Listed here are the effective electron mass and band gap of 13 crystals that contain rubidium. Each value was computed with LDA in GPAW. The structures were relaxed with PBEsol before these calculations.

| crystal | electron mass (mₑ) | band gap (eV) |
|---|---|---|
| Rb2IBrO6 (R3m) | 0.6 | 3.0 |
| Rb2KNbO8 (I-42m) | 2.1 | 2.8 |
| RbLaSn2O6 (I-42m) | 0.3 | 1.5 |
| RbLuTe2 (R-3m) | 0.4 | 1.1 |
| RbTe (Pbam) | 0.7 | 0.8 |
| Rb2KVO8 (I-42m) | 3.2 | 1.0 |
| Rb2ZnCdH4I6O2 (P1) | 0.3 | 2.5 |
| RbZnH2I3O (Cc) | 0.3 | 2.7 |
| Rb4HgP2 (R-3m) | 0.3 | 0.6 |
| Rb2Pt3S4 (Fmmm) | 0.8 | 1.3 |
| RbInTe2 (I4/mcm) | 0.3 | 0.9 |
| RbNaMg2F6 (P4/mmm) | 0.5 | 6.4 |
| RbLiTa2O6 (Fm-3m) | 0.4 | 2.1 |

In this table, the effective electron mass does not clearly track the band gap. At 6.4 eV, the band gap of RbNaMg2F6 is the largest here. The band gap of Rb4HgP2, 0.6 eV, is the smallest. The mean band gap is 0.9 eV for the 3 crystals that contain tellurium and 2.4 eV for the rest.

With LDA, calculated band gaps tend to be smaller than measured values.